GPAW was used to calculate the minimum direct gap and mean nearest-neighbour distance of 15 single layers with WC, and the results were entered in the table.

| crystal | minimum direct gap (eV) | mean nearest-neighbour distance (Å) |
|---|---|---|
| KF | 5.3 | 2.5908 |
| RbF | 4.9 | 2.7450 |
| PbI2 | 2.8 | 3.2151 |
| Ga6TeSe3S2 | 2.3 | 2.4312 |
| GeO | 2.1 | 2.0711 |
| Cd2SeS | 1.8 | 2.6655 |
| WTeS | 1.7 | 2.5157 |
| WTeSe | 1.5 | 2.5951 |
| MoTeSe | 1.4 | 2.5877 |
| Bi2S3 | 1.4 | 2.7677 |
| Cs2O | 1.4 | 2.8241 |
| BiSbS3 | 1.2 | 2.7247 |
| SnSe2 | 1.1 | 2.7098 |
| ZrPtSnSe6 | 1.0 | 2.5648 |
| GeSb2Te3Se | 0.5 | 2.9154 |

In these data, the minimum direct gap did not follow the mean nearest-neighbour distance in any recognisable way. With a mean nearest-neighbour distance of 2.7450 Å, RbF was close to SnSe2 (2.7098 Å), but its minimum direct gap of 4.9 eV differed clearly from the 1.1 eV of SnSe2. Averaged over the 7 crystals that contain selenium, the minimum direct gap was 1.4 eV, and over the rest 2.6 eV.